For 11 crystals of three elements, the Fermi velocity and density of states near the Fermi level given below were computed with CP2K at the PBEsol level.

| crystal | structure | mean Fermi velocity (×10⁵ m/s) | DOS within 0.2 eV of the Fermi level (states/eV per atom) |
|---|---|---|---|
| Cu2AgSn | F-43m | 12.013 | 0.22 |
| LiCuSn2 | P-3m1 | 9.728 | 0.34 |
| Zn2FeW | P4/mmm | 4.953 | 0.45 |
| SrAlGa | P-6m2 | 4.877 | 0.53 |
| NiMoP2 | P-3m1 | 4.743 | 0.27 |
| LiY2Ru | Heusler | 4.609 | 0.62 |
| HfTiN2 | P-6m2 | 4.266 | 0.27 |
| Ti2SiGe | C222 | 3.736 | 0.39 |
| Ti2ZnPd | P4/mmm | 2.770 | 1.04 |
| NiCuRu | Imm2 | 2.098 | 1.49 |
| NbCoSb | half-Heusler | 2.096 | 1.55 |

Crystals with a higher density of states near the Fermi level tend to have a lower Fermi velocity. One departure from the trend concerns Zn2FeW and HfTiN2: the density of states near the Fermi level of Zn2FeW is higher (0.45 states/eV per atom versus 0.27 states/eV per atom), yet its Fermi velocity (4.953 ×10⁵ m/s) is higher than that of HfTiN2 (4.266 ×10⁵ m/s).

Likewise, SrAlGa does not follow the trend when compared with Ti2SiGe: its density of states near the Fermi level is higher (0.53 states/eV per atom against 0.39 states/eV per atom), whereas its Fermi velocity, at 4.877 ×10⁵ m/s, is higher than the 3.736 ×10⁵ m/s of Ti2SiGe. Among the crystals considered, Cu2AgSn has the highest Fermi velocity (12.013 ×10⁵ m/s), while NbCoSb has the lowest (2.096 ×10⁵ m/s).